# Worked example: outward shift of the neighbours and maximum shift of a host atom of point defects in crystals that contain tellurium

Below are 13 point defects in crystals that contain tellurium. For each one the outward shift of the neighbours and maximum shift of a host atom were calculated with SevenNet-l3i5, using SevenNet.

```
crystal,crystal structure,defect,mean outward shift of neighbours (Å),max. shift of a host atom (Å)
WTe2,–,"Te-on-W antisite, sheet, cell of 36 atoms",0.33,0.64
Sb2Te2Se,–,"Se vacancy, sheet, cell of 34 atoms",0.21,0.24
MgCdTe2,R3m,"Te-on-Mg antisite, cell of 28 atoms",0.19,0.36
Sc2Te2Se,–,"Te-on-Se antisite, sheet, cell of 35 atoms",0.11,0.11
PbTe,rock salt,"Te vacancy, cell of 31 atoms",0.10,0.10
GaInTeSe,–,"Ga-on-Te antisite, sheet, cell of 36 atoms",0.07,0.10
FeTe2,Pnnm,"Fe vacancy, cell of 23 atoms",0.06,0.07
Pb5Te4Se,I4/mmm,"Te vacancy (site 1 of 2), cell of 29 atoms",0.05,0.14
Sb4Te5Se,Cm,"Se-on-Sb antisite (site 1 of 4), cell of 30 atoms",0.02,0.23
ZnCd2Te3,P3m1,"Te vacancy (next to 4 Cd), cell of 23 atoms",-0.01,1.28
ZnCdTe2,R3m,"Zn vacancy, cell of 27 atoms",-0.15,0.21
Zn3Te2Se,I-4m2,"Zn vacancy (next to 2 Se and 2 Te), cell of 29 atoms",-0.18,0.33
Zn5TeSeS3,R3m,"S vacancy (site 3 of 3), cell of 29 atoms",-0.25,1.27
```

The Te vacancy in ZnCd2Te3 has the largest maximum shift of a host atom in the table, 1.28 Å. The smallest maximum shift of a host atom belongs to the Fe vacancy in FeTe2, with 0.07 Å. There is no clear connection between the outward shift of the neighbours and the maximum shift of a host atom in these data. On average, the maximum shift of a host atom is 0.77 Å for the crystals that contain zinc, of which there are 4. It is 0.22 Å for the rest.